### Calculated electron affinity, layer spacing and effective hole mass of sheets that contain hafnium

Each row gives one of 10 sheets that contain hafnium. The columns hold the electron affinity, layer spacing and effective hole mass, as calculated with PBE+D3(BJ) in VASP.

| crystal | electron affinity (eV) | layer spacing (Å) | hole mass (mₑ) |
|---|---|---|---|
| ZrHfSe4 | 5.1 | 6.081 | 0.18 |
| HfTiS4 | 5.7 | 5.670 | 0.20 |
| Zr2Hf2Se3S5 | 5.3 | 5.923 | 0.20 |
| ZrHf2Se2S4 | 5.2 | 5.897 | 0.22 |
| ZrHf3Se8 | 5.1 | 6.091 | 0.18 |
| ZrHf3S8 | 5.3 | 5.777 | 0.26 |
| Hf3Se2S4 | 5.1 | 5.930 | 0.21 |
| Zr3HfSe8 | 5.2 | 7.797 | 0.17 |
| Hf2TiSnS8 | 5.9 | 5.762 | 0.40 |
| ZrHf4Se10 | 5.1 | 6.097 | 0.18 |

Of all entries, Zr3HfSe8 shows the largest layer spacing (7.797 Å). The smallest layer spacing belongs to HfTiS4 (5.670 Å). A larger layer spacing usually goes with a smaller effective hole mass here. This is a tendency, not a strict rule. ZrHf2Se2S4 and HfTiS4 do not fit the tendency. The layer spacing is 5.897 Å for ZrHf2Se2S4 and 5.670 Å for HfTiS4. The effective hole mass is 0.22 mₑ for ZrHf2Se2S4 and 0.20 mₑ for HfTiS4, so the effective hole mass of ZrHf2Se2S4 is larger. A similar layer spacing does not mean a similar effective hole mass. ZrHf3S8 has 5.777 Å and 0.26 mₑ, while Hf2TiSnS8 has 5.762 Å and 0.40 mₑ. The 6 crystals that contain sulfur have a mean layer spacing of 5.827 Å. The others have a mean of 6.517 Å.